Calculated elastic constant C11, minimum optical phonon frequency and Poisson's ratio for crystals that contain hafnium

For 17 crystals that contain hafnium we calculated elastic constant C11, minimum optical phonon frequency and Poisson's ratio with PBEsol, using the unnamed plane-wave code, and collected the results in the table.

| crystal | structure | C11 (GPa) | min. optical phonon at Γ (cm⁻¹) | Poisson's ratio |
|---|---|---|---|---|
| ZrHfCN | P3m1 | 478.14 | 162.33 | 0.243 |
| HfGeS4 | I4_1/a | 177.99 | 82.75 | 0.325 |
| MgHf2ZnO6 | R3 | 296.06 | 113.71 | 0.331 |
| ZrHfCu | I4mm | 202.14 | 134.04 | 0.307 |
| HfSiS4 | I4_1/amd | 158.79 | −53.27 | 0.291 |
| HfIn3N4 | Pm-3m | 299.08 | 102.95 | 0.334 |
| HfTiC | R3m | 312.84 | 212.74 | 0.259 |
| ZrHf3N4 | P4/mmm | 493.44 | 106.68 | 0.253 |
| HfZn2SiO6 | R3 | 413.05 | 61.13 | 0.293 |
| Hf2TiTaN4 | I-4m2 | 675.74 | 122.91 | 0.263 |
| HfTi3C4 | P4/mmm | 499.98 | 150.08 | 0.207 |
| HfRuN | P3m1 | 318.38 | 137.17 | 0.362 |
| HfTaC2 | P4/nmm | 566.38 | 112.29 | 0.201 |
| Hf2PC | P-3m1 | 323.86 | 129.15 | 0.310 |
| Sr2HfGeO6 | Fm-3m | 333.09 | −102.49 | 0.252 |
| HfNiGe | P6_3mc | 293.15 | 112.94 | 0.258 |
| Hf2AlN | P6_3/mmc | 314.04 | 58.62 | 0.216 |

No crystal here exceeds the minimum optical phonon frequency of HfTiC, which is 212.74 cm⁻¹, and none falls below that of Sr2HfGeO6, which is −102.49 cm⁻¹. Sorting the crystals by elastic constant C11 leaves the minimum optical phonon frequencies without a clear trend. Of the crystals in the table, 3 contain oxygen. Their mean minimum optical phonon frequency is 24.12 cm⁻¹, and that of the others is 112.24 cm⁻¹.

Negative values in the phonon table should be read as imaginary frequencies. If one appears, the structure as set up here is not stable.